Below are the density, band gap and mean nearest-neighbour distance for 13 crystals of space group Pnma, calculated with rev-vdW-DF2 as implemented in CP2K.

```
crystal	density (g/cm³)	band gap (eV)	mean nearest-neighbour distance (Å)
BiSeI	6.72	1.35	2.9525
CsSnCl3	3.64	2.71	2.9183
GeTe	5.81	0.64	2.9060
Sc2Se3	5.13	0.20	2.7533
Sb2Se3	5.60	0.75	2.7273
PdSn	9.17	0.00	2.7131
HfSi	10.08	0.00	2.5861
IrGe	13.63	0.00	2.5080
RuGe	9.51	0.00	2.5072
Ga2Se3	4.70	0.86	2.4410
SrZrO3	5.33	3.69	2.1972
PbH3F	4.71	4.16	1.8771
MoO3	4.65	1.73	1.7775
```

Sorting by mean nearest-neighbour distance tells little about the band gap here, as the two do not appear to be related. CsSnCl3 and GeTe have nearly the same mean nearest-neighbour distance (2.9183 Å and 2.9060 Å), yet their band gap differs clearly, at 2.71 eV and 0.64 eV. The mean nearest-neighbour distance is largest for BiSeI, at 2.9525 Å, and smallest for MoO3, at 1.7775 Å.